For 10 crystals of space group Cm, the table gives the formation energy and effective hole mass that PBEsol calculations in VASP yield.

```
crystal,formation energy (eV/atom),hole mass (mₑ)
La3Al3N2O6,-2.6456,3.692
In2SiGeO7,-2.0323,1.964
LaSb3O8,-1.9092,2.139
Sc5AlGaN7,-1.6593,0.455
Y3Sc2Al3N8,-1.5480,0.459
MgZn3Cd2O6,-1.5046,0.346
Cd2TeSe,-0.4521,0.125
Al5In3Sb2As2P4,-0.2658,0.204
In6AsP5,-0.1994,0.087
B2SbAs,0.2380,0.297
```

As a rule, the formation energy is lower where the effective hole mass is larger. The tendency does not hold for B2SbAs and Cd2TeSe. Although B2SbAs has a larger effective hole mass (0.297 mₑ against 0.125 mₑ), its formation energy is higher than that of Cd2TeSe (0.2380 eV/atom against -0.4521 eV/atom).